What follows is a table of 16 point defects in crystals that contain titanium with their change in volume per atom, distance to the site's neighbours and density of states near the Fermi level, each value calculated with r2SCAN in VASP.

```
crystal     crystal structure                      defect  change in volume (%)  mean distance to neighbours (Å)  DOS within 0.4 eV of the Fermi level (states/eV per atom)
Ti2NbN3                  Pmmm                     16.7% C                  0.97                            2.138                                                      0.409
Ti3CN2                  P-3m1  Sn-doped, cell of 24 atoms                  2.90                            2.155                                                      0.389
TiTaAlC                 P-3m1  Hf-doped, cell of 32 atoms                  1.15                            2.204                                                      0.307
HfTiCN                    R3m                     14.3% O                  0.23                            2.294                                                      0.292
TiMo3CN3                 P3m1                     16.7% F                  0.46                            2.309                                                      0.424
TiCrB4                 P6/mmm  Hf-doped, cell of 24 atoms                  2.31                            2.421                                                      0.310
TiNiSi                   Pnma                      25% Ga                  1.79                            2.521                                                      0.588
Ti2Ta2NbC5                R3m                       20% P                  9.13                            2.604                                                      0.400
TiSi2                    Cmcm  Ta-doped, cell of 30 atoms                  0.32                            2.688                                                      0.277
TiSi                     Cmmm                    6.25% Hf                  1.55                            2.818                                                      0.546
TiAl6W                   C2/m  Zr-doped, cell of 48 atoms                  0.93                            2.823                                                      0.250
TiGe2                    Fddd                    12.5% Hf                  1.37                            2.834                                                      0.356
TiTaNbAl9                Fmm2                     3.7% In                  1.15                            2.872                                                      0.257
Ti3Au                   Pm-3n                    8.33% Hf                  1.85                            2.996                                                      0.988
Zr2TiPtSi4                 Pm                    12.5% Nb                 -0.54                            3.018                                                      0.481
Ti3AlC                  Pm-3m                    14.3% Pb                  0.89                            3.025                                                      0.699
```

Of all the crystals in the table, Ti3Au with 8.33% Hf has the highest density of states near the Fermi level, at 0.988 states/eV per atom, while Zr-doped TiAl6W has the lowest, at 0.250 states/eV per atom. As far as this table goes, the density of states near the Fermi level shows no clear dependence on the distance to the site's neighbours. For Ti3Au with 8.33% Hf and Zr2TiPtSi4 with 12.5% Nb the distance to the site's neighbours is nearly the same, 2.996 Å against 3.018 Å, whereas the density of states near the Fermi level differs markedly, 0.988 states/eV per atom against 0.481 states/eV per atom.